# Calculated outward shift of the neighbours and maximum shift of a host atom for point defects in crystals that contain oxygen

We calculated outward shift of the neighbours and maximum shift of a host atom for 7 point defects in crystals that contain oxygen with PBE, using VASP. The table gives the results.

| crystal | crystal structure | defect | mean outward shift of neighbours (Å) | max. shift of a host atom (Å) |
|---|---|---|---|---|
| Li3VO4 | Pmn2_1 | Li-on-V antisite, cell of 32 atoms | -0.29 | 1.586 |
| BiFeO3 | R3c | Fe-on-Bi antisite, cell of 30 atoms | -0.19 | 0.309 |
| Ta2O5 | Cmmm | Ta vacancy, cell of 27 atoms | -0.08 | 1.284 |
| Mg3ZnO4 | Cmmm | O vacancy (next to 4 Mg and 2 Zn), cell of 31 atoms | -0.05 | 0.307 |
| CuBiTeO | P4/nmm | Bi-on-Te antisite, cell of 32 atoms | 0.02 | 0.054 |
| W3MoO12 | P4mm | W vacancy (site 1 of 3), cell of 31 atoms | 0.04 | 0.212 |
| ScTaSi2O8 | I-4m2 | Sc-on-Ta antisite, cell of 48 atoms | 0.10 | 0.140 |

Where the outward shift of the neighbours is larger, the maximum shift of a host atom is mostly smaller. The trend does not hold for the Ta vacancy in Ta2O5 and the Fe-on-Bi antisite in BiFeO3. With -0.08 Å against -0.19 Å, the outward shift of the neighbours of the Ta vacancy in Ta2O5 is larger, while its maximum shift of a host atom, 1.284 Å against 0.309 Å, is larger. The largest outward shift of the neighbours is found for the Sc-on-Ta antisite in ScTaSi2O8 and the smallest outward shift of the neighbours for the Li-on-V antisite in Li3VO4, at 0.10 Å and -0.29 Å.